# Calculated band gap, density and lattice parameter a of crystals of space group P2_1/m that contain oxygen

This section collects band gap, density and lattice parameter a for 6 crystals of space group P2_1/m that contain oxygen. The values are results of PBEsol calculations carried out with CP2K 2026.2. The mean atomic mass requires no calculation of the crystal. It is obtained from the formula alone.

| crystal | band gap (eV) | density (g/cm³) | a (Å) | mean atomic mass (u) |
|---|---|---|---|---|
| KClO3 | 5.07 | 2.292 | 4.708 | 24.51 |
| HfGeO4 | 2.92 | 7.897 | 5.900 | 52.52 |
| CsAsH2O4 | 3.80 | 3.566 | 5.127 | 34.23 |
| CsPH2O4 | 5.18 | 3.259 | 4.904 | 28.74 |
| HfTiO4 | 3.52 | 4.431 | 6.112 | 48.39 |
| RbClO3 | 5.16 | 2.806 | 4.973 | 33.78 |

When the crystals are compared pairwise, the one with the larger lattice parameter a mostly has the higher mean atomic mass too. Against this trend, HfTiO4 has a larger lattice parameter a than HfGeO4 (6.112 Å versus 5.900 Å), and still the mean atomic mass of HfTiO4 is lower: 48.39 u against 52.52 u. The lattice parameter a ranges from 4.708 Å for KClO3 to 6.112 Å for HfTiO4.

It is common for PBEsol to give band gaps that are smaller than those measured.